**Crystals that contain phosphorus: calculated maximum zone-centre phonon frequency without LO shift and density**

Listed below are 8 crystals that contain phosphorus, each with its maximum zone-centre phonon frequency without LO shift and density as calculated with optB86b-vdW in VASP.

```
crystal	structure	max. phonon at Γ, no LO shift (cm⁻¹)	density (g/cm³)
GaIn2Sb2P	I-4m2	278.1	5.275
Co2P	antifluorite	409.3	7.316
Al2PN	P3m1	638.4	2.718
AlP	zinc blende	432.0	2.328
Ru2P	antifluorite	361.1	9.165
Al4PN3	P-43m	583.5	2.950
Ir2P	antifluorite	321.5	15.896
NbP	I4_1md	388.4	6.429
```

At the top of the range in maximum zone-centre phonon frequency without LO shift stands Al2PN with 638.4 cm⁻¹, while GaIn2Sb2P, with 278.1 cm⁻¹, sits at the bottom. In general, a higher density goes with a lower maximum zone-centre phonon frequency without LO shift, though not in every case. An exception appears with Co2P and GaIn2Sb2P. Although Co2P has the higher density (7.316 g/cm³ against 5.275 g/cm³), its maximum zone-centre phonon frequency without LO shift of 409.3 cm⁻¹ is higher than the 278.1 cm⁻¹ of GaIn2Sb2P.